### Density and mean nearest-neighbour distance of crystals of three elements, calculated values

Using VASP 6.6.1 at the SCAN level, I obtained the density and mean nearest-neighbour distance of 15 crystals of three elements, as listed below. Unlike the other columns, the mean atomic mass comes from the formula and not from any calculation.

<table>
<tr><th>crystal</th><th>structure</th><th>mean atomic mass (u)</th><th>density (g/cm³)</th><th>mean nearest-neighbour distance (Å)</th></tr>
<tr><td>HfTiN2</td><td>P-6m2</td><td>64</td><td>10.1</td><td>2.1768</td></tr>
<tr><td>NbVN2</td><td>Pmm2</td><td>43</td><td>7.3</td><td>2.1311</td></tr>
<tr><td>AuTe2I</td><td>Pmma</td><td>145</td><td>7.7</td><td>2.8605</td></tr>
<tr><td>LiNbO3</td><td>R-3</td><td>30</td><td>4.4</td><td>1.9528</td></tr>
<tr><td>LiCo2Ge</td><td>Heusler</td><td>49</td><td>7.8</td><td>2.3879</td></tr>
<tr><td>HfMoO5</td><td>Pm</td><td>51</td><td>6.6</td><td>1.8625</td></tr>
<tr><td>ZnSnO3</td><td>C2/m</td><td>46</td><td>6.1</td><td>1.9678</td></tr>
<tr><td>CsHF2</td><td>I4/mcm</td><td>43</td><td>4.0</td><td>1.6219</td></tr>
<tr><td>NiRuSi2</td><td>P4/mmm</td><td>54</td><td>7.8</td><td>2.4438</td></tr>
<tr><td>Hg4SeS3</td><td>P3m1</td><td>122</td><td>7.6</td><td>2.5711</td></tr>
<tr><td>Sr2CaSe3</td><td>P-3m1</td><td>75</td><td>4.3</td><td>3.0600</td></tr>
<tr><td>TaNbC2</td><td>P-6</td><td>74</td><td>10.1</td><td>2.1488</td></tr>
<tr><td>ZrHfAl4</td><td>F-43m</td><td>63</td><td>6.1</td><td>2.7830</td></tr>
<tr><td>RbLiSe</td><td>P4/nmm</td><td>57</td><td>3.6</td><td>2.9218</td></tr>
<tr><td>Ba4Te3S</td><td>Pm-3m</td><td>121</td><td>4.8</td><td>3.4592</td></tr>
</table>

The mean nearest-neighbour distance ranges from 1.6219 Å for CsHF2 up to 3.4592 Å for Ba4Te3S. In most cases, the crystal with the larger mean nearest-neighbour distance also has the higher mean atomic mass. I note an exception in NbVN2 and HfMoO5: NbVN2 has the larger mean nearest-neighbour distance (2.1311 Å, against 1.8625 Å for HfMoO5), while its mean atomic mass of 43 u is lower than the 51 u of HfMoO5.